### Data memo: band gaps of crystals of space group R3c

The table lists the band gaps of 8 crystals of space group R3c, calculated with PBE in GPAW 26.7.0. Structural relaxation was done separately, with PBEsol, prior to these calculations. The mean atomic mass is not a calculated result. It follows from the chemical formula.

```
crystal	band gap (eV)	mean atomic mass (u)
Na3AsS3	2.18	34
AlBiS3	1.37	66
Au3AsS3	1.20	109
Cu3AsS3	0.91	52
Ag3AsS3	0.86	71
CdSnO3	0.83	56
NbCuO3	0.52	41
MnSnO3	0.00	44
```

The band gap does not follow the mean atomic mass in any clear way here. The band gap ranges from 0.00 eV for MnSnO3 to 2.18 eV for Na3AsS3. The 5 crystals that contain sulfur have a mean band gap of 1.30 eV. The others average 0.45 eV. The band gap is not monotonic down the group in the series Cu3AsS3 0.91 eV, Ag3AsS3 0.86 eV, Au3AsS3 1.20 eV.